Maximum zone-centre phonon frequency without LO shift and mean nearest-neighbour distance of crystals that contain germanium

For 7 crystals that contain germanium, the table gives the maximum zone-centre phonon frequency without LO shift and mean nearest-neighbour distance that PBEsol calculations in VASP yield.

<table>
<tr><th>crystal</th><th>structure</th><th>max. phonon at Γ, no LO shift (cm⁻¹)</th><th>mean nearest-neighbour distance (Å)</th></tr>
<tr><td>ZrTi2GeO8</td><td>Cmmm</td><td>794</td><td>1.940</td></tr>
<tr><td>ZrGe2O6</td><td>Immm</td><td>673</td><td>1.965</td></tr>
<tr><td>Si3GeC2</td><td>I-4m2</td><td>734</td><td>1.989</td></tr>
<tr><td>InAgGe2O6</td><td>R-3</td><td>589</td><td>2.000</td></tr>
<tr><td>Si2Ge</td><td>Imma</td><td>495</td><td>2.368</td></tr>
<tr><td>Si3Ge4Sn3</td><td>R3m</td><td>371</td><td>2.500</td></tr>
<tr><td>Ti3InGe</td><td>Pm-3m</td><td>479</td><td>2.525</td></tr>
</table>

Crystals with a larger mean nearest-neighbour distance mostly have a lower maximum zone-centre phonon frequency without LO shift. Compare Si3GeC2 with ZrGe2O6: the mean nearest-neighbour distance is 1.989 Å for Si3GeC2 and 1.965 Å for ZrGe2O6, while the maximum zone-centre phonon frequency without LO shift is 734 cm⁻¹ and 673 cm⁻¹. So the crystal with the larger mean nearest-neighbour distance here has the higher maximum zone-centre phonon frequency without LO shift.